## Calculated electron affinity and band gap of films with (110) faces

Here are the electron affinity and band gap of 8 films with (110) faces, as obtained from PBEsol calculations with GPAW.

```
crystal        crystal structure                     film  electron affinity (eV)  band gap (eV)
CsCl(110)              CsCl type                   11.5 Å                   0.966            4.5
CsBr(110)              CsCl type                   12.0 Å                   1.273            4.0
Na3Li2I5(110)                  –  11 Å, Li at the surface                   2.758            3.2
NaNO2(110)                  Imm2                    8.9 Å                   3.171            2.5
ZnSe(110)                      –   8 Å, Se at the surface                   3.801            1.9
HgTe(110)            zinc blende                    9.2 Å                   4.248            0.6
Si3GeC2(110)              C222_1                   13.6 Å                   4.248            0.5
Si2GeC(110)                I-42d                    3.5 Å                   4.300            0.7
```

There is a tendency for the band gap to be smaller where the electron affinity is larger. Si2GeC(110) and Si3GeC2(110) go against this: the electron affinity of Si2GeC(110) is larger (4.300 eV against 4.248 eV), yet its band gap is larger (0.7 eV against 0.5 eV). CsCl(110) sits at the low end with an electron affinity of 0.966 eV, and Si2GeC(110) at the high end with 4.300 eV.